## Crystals with the zinc-blende structure and their density and volume per atom

Below you'll find 10 crystals with the zinc-blende structure with their density and volume per atom. These are calculated values. The method was RPBE+D4, run in the unnamed plane-wave code. Mean atomic mass needs no calculation here. The formula alone gives it.

```
crystal  density (g/cm³)  mean atomic mass (u)  volume per atom (Å³)
BP                   3.1                 20.89                  11.1
AlN                  3.3                 20.49                  10.3
ZnS                  4.2                 48.72                  19.3
BeTe                 5.3                 68.31                  21.5
ZnSe                 5.3                 72.18                  22.5
CdSe                 5.6                 95.69                  28.6
CdTe                 5.8                120.00                  34.6
CuI                  6.0                 95.22                  26.4
HgS                  7.5                116.33                  25.9
HgSe                 7.9                139.78                  29.4
```

The volume per atom ranges from 10.3 Å³ for AlN to 34.6 Å³ for CdTe. Crystals with a higher mean atomic mass mostly have a larger volume per atom as well. It is a tendency, not a strict rule. Against this, HgS has a higher mean atomic mass than CdSe (116.33 u against 95.69 u). Its volume per atom, 25.9 Å³, is smaller than that of CdSe, 28.6 Å³. Moving one element down its group, we get ZnSe 22.5 Å³, CdSe 28.6 Å³, HgSe 29.4 Å³. The volume per atom is higher at each step.